Volume per atom and minimum optical phonon frequency computed for crystals that contain zinc

Using UPET 0.3.1 at the PET-OMAD-S level, we obtain the volume per atom and minimum optical phonon frequency for 8 crystals that contain zinc. The table below summarizes them.

| crystal | structure | volume per atom (Å³) | min. optical phonon at Γ (cm⁻¹) |
|---|---|---|---|
| Y3ZnTlP4 | P-43m | 29.0 | 54.6 |
| ZnCd3S4 | P-4m2 | 23.3 | 45.9 |
| ZnPb2SeS2 | P3m1 | 22.9 | 40.1 |
| La2ZnPtGe2 | P-6m2 | 22.5 | 44.5 |
| Sr2Zn4InTl | R-3m | 22.1 | 51.6 |
| LiZnSb | P6_3mc | 19.7 | 60.4 |
| SrZnAsF | P4/nmm | 18.7 | 72.7 |
| ZnAl | WC type | 15.6 | 117.3 |

The volume per atom spans a range from 15.6 Å³ for ZnAl to 29.0 Å³ for Y3ZnTlP4. As a rule, though not without exception, the crystals with the higher minimum optical phonon frequency show the smaller volume per atom. Y3ZnTlP4 and La2ZnPtGe2 depart from the trend. With a minimum optical phonon frequency of 54.6 cm⁻¹, Y3ZnTlP4 exceeds La2ZnPtGe2 (44.5 cm⁻¹), yet the volume per atom of Y3ZnTlP4, 29.0 Å³, is larger than that of La2ZnPtGe2, 22.5 Å³.